Crystals of space group C2 that contain sulfur: density and volume per atom

The table covers 10 crystals of space group C2 that contain sulfur. Each row gives density and volume per atom as calculated with PET-MAD-S 1.6, using UPET.

| crystal | density (g/cm³) | volume per atom (Å³) |
|---|---|---|
| Al2In2Se3S3 | 4.8 | 21.4 |
| Sc2Cu2SeS3 | 3.8 | 21.6 |
| Ga2Ag2SeS3 | 4.9 | 22.3 |
| CdHgS2 | 6.9 | 22.8 |
| In2Cu2Se3S | 5.5 | 23.7 |
| GaIn3Cd2S8 | 4.2 | 25.3 |
| KInP2S7 | 2.6 | 25.5 |
| K2Hg3Ge2S8 | 4.5 | 26.5 |
| AlInCdTe2S2 | 4.6 | 29.6 |
| Sn4Se7S | 4.7 | 31.2 |

Sn4Se7S has the largest volume per atom in the table, 31.2 Å³, and Al2In2Se3S3 the smallest, 21.4 Å³. Between the density and the volume per atom, this table shows no clear relation. I use density equals mean atomic mass over volume per atom, with the mass in u, the volume in Å³ and a factor of 1.6605 to reach g/cm³.